In this table you will find 12 crystals that contain bismuth. I computed their densities of states at the Fermi level with PBEsol, running Quantum ESPRESSO 7.5. One column differs from the others: the mean atomic mass is given by the formula, not by the calculations.

| crystal | structure | DOS at the Fermi level (states/eV per atom) | mean atomic mass (u) |
|---|---|---|---|
| Mg2TaBiN4 | I-4m2 | 0.092 | 62 |
| Mg2BiSbN4 | I-4m2 | 0.182 | 54 |
| Bi2O5 | Cmmm | 0.399 | 71 |
| InBi | zinc blende | 0.091 | 162 |
| InBi | R-3m | 0.563 | 162 |
| GaInBi2 | R3m | 0.115 | 151 |
| Bi2TeO2 | I4/mmm | 0.038 | 116 |
| Al2BiP | R3m | 0.035 | 73 |
| ScBi | rock salt | 0.190 | 127 |
| InBi | Pmmn | 0.440 | 162 |
| Rb2HgBiF6 | Fm-3m | 0.330 | 69 |
| Tl2HgBiF6 | Fm-3m | 0.278 | 93 |

Of the crystals in the table, InBi (R-3m) has the highest density of states at the Fermi level (0.563 states/eV per atom) and Al2BiP the lowest (0.035 states/eV per atom). Here mean atomic mass and density of states at the Fermi level do not follow each other in any obvious way. Keep in mind that some of these crystals exist only on paper, and calculations like these do not show which of them can be made.